# Outward shift of the neighbours and maximum shift of a host atom across cadmium vacancies in crystals that contain sulfur

Here are 9 cadmium vacancies in crystals that contain sulfur, each with its outward shift of the neighbours and maximum shift of a host atom as calculated with PBEsol in the unnamed code.

```
crystal,crystal structure,defect,mean outward shift of neighbours (Å),max. shift of a host atom (Å)
MgCdSeS,P3m1,"Cd vacancy, cell of 35 atoms",-0.026,0.09
MgCd5S6,P3m1,"Cd vacancy (site 3 of 5), cell of 47 atoms",-0.072,0.11
ZnCd3S4,P-43m,"Cd vacancy, cell of 31 atoms",-0.135,0.16
MgZn2CdS4,P3m1,"Cd vacancy, +1.5% biaxial strain in the (0001) plane, cell of 31 atoms",-0.133,0.17
Zn2Cd3Se2S3,R3m,"Cd vacancy (site 1 of 3), cell of 29 atoms",-0.159,0.17
Cd2SeS,P4/mmm,"Cd vacancy (next to 2 S and 4 Se), cell of 31 atoms",0.107,0.19
Cd5Se2S3,R3m,"Cd vacancy (site 2 of 5), cell of 29 atoms",-0.103,0.31
Zn3Cd2Se4S,R3m,"Cd vacancy (next to 4 Se), cell of 29 atoms",-0.288,0.33
ZnCd5Te5S,P3m1,"Cd vacancy (site 4 of 5), cell of 35 atoms",0.046,0.42
```

The Cd vacancy in Cd2SeS has the largest outward shift of the neighbours in the table, at 0.107 Å. The Cd vacancy in Zn3Cd2Se4S has the smallest outward shift of the neighbours, at -0.288 Å. Knowing the outward shift of the neighbours of a crystal in this table says little about its maximum shift of a host atom. Crystals that contain zinc (5 of them) average -0.134 Å in outward shift of the neighbours, against -0.023 Å for the remainder.